### Values of maximum gap near the Fermi level and maximum atomic spin moment for a set of point defects in crystals that contain nitrogen

Here are 12 point defects in crystals that contain nitrogen with their maximum gap near the Fermi level and maximum atomic spin moment, calculated with HSE06 using VASP. Relaxation of the structures was done earlier, with PBE.

```json
[
  {"crystal": "Al3GaInN5", "crystal structure": "R3m", "defect": "Pb-doped, cell of 40 atoms", "max. gap near the Fermi level (eV)": 0.72, "max. spin moment of an atom (μB)": 0.29},
  {"crystal": "Al2InN3", "crystal structure": "Cm", "defect": "In vacancy (site 1 of 2), cell of 35 atoms", "max. gap near the Fermi level (eV)": 0.73, "max. spin moment of an atom (μB)": 0.52},
  {"crystal": "Y3In2N5", "crystal structure": "R-3m", "defect": "Pb-doped, cell of 30 atoms", "max. gap near the Fermi level (eV)": 0.76, "max. spin moment of an atom (μB)": 0.16},
  {"crystal": "InAlN2", "crystal structure": "P3m1", "defect": "Cd-doped, +1.5% biaxial strain in the (0001) plane, cell of 36 atoms", "max. gap near the Fermi level (eV)": 1.44, "max. spin moment of an atom (μB)": 0.18},
  {"crystal": "AlGa2N3", "crystal structure": "P3m1", "defect": "Hg-doped, cell of 24 atoms", "max. gap near the Fermi level (eV)": 1.46, "max. spin moment of an atom (μB)": 0.25},
  {"crystal": "GaAlN2", "crystal structure": "R3m", "defect": "Pb-doped, cell of 28 atoms", "max. gap near the Fermi level (eV)": 1.68, "max. spin moment of an atom (μB)": 0.21},
  {"crystal": "AlAuC2N4", "crystal structure": "C2/m", "defect": "N vacancy (site 1 of 2), cell of 23 atoms", "max. gap near the Fermi level (eV)": 2.20, "max. spin moment of an atom (μB)": 0.06},
  {"crystal": "Si5GeN8", "crystal structure": "I-4", "defect": "Si vacancy (site 2 of 2), cell of 27 atoms", "max. gap near the Fermi level (eV)": 2.30, "max. spin moment of an atom (μB)": 0.52},
  {"crystal": "BN", "crystal structure": "I-4m2", "defect": "N vacancy, −2% biaxial strain in the (001) plane, cell of 31 atoms", "max. gap near the Fermi level (eV)": 2.77, "max. spin moment of an atom (μB)": 0.12},
  {"crystal": "ScAlN2", "crystal structure": "Cm", "defect": "16.7% Sr", "max. gap near the Fermi level (eV)": 2.83, "max. spin moment of an atom (μB)": 0.49},
  {"crystal": "Al5GaN6", "crystal structure": "Cm", "defect": "8.33% C", "max. gap near the Fermi level (eV)": 3.17, "max. spin moment of an atom (μB)": 0.34},
  {"crystal": "LiH2N", "crystal structure": "I-4", "defect": "Li vacancy (4-fold site), cell of 31 atoms", "max. gap near the Fermi level (eV)": 3.78, "max. spin moment of an atom (μB)": 0.20}
]
```

No clear link shows up between the maximum gap near the Fermi level and the maximum atomic spin moment in this set. Take Pb-doped Al3GaInN5 and the In vacancy in Al2InN3. Their maximum gap near the Fermi level is almost equal (0.72 eV against 0.73 eV), while their maximum atomic spin moment differs clearly (0.29 μB against 0.52 μB). The largest maximum gap near the Fermi level belongs to the Li vacancy in LiH2N (3.78 eV), while Pb-doped Al3GaInN5 has the smallest (0.72 eV). Averaged over the 4 crystals that contain indium, the maximum gap near the Fermi level comes to 0.91 eV. For the rest it is 2.52 eV.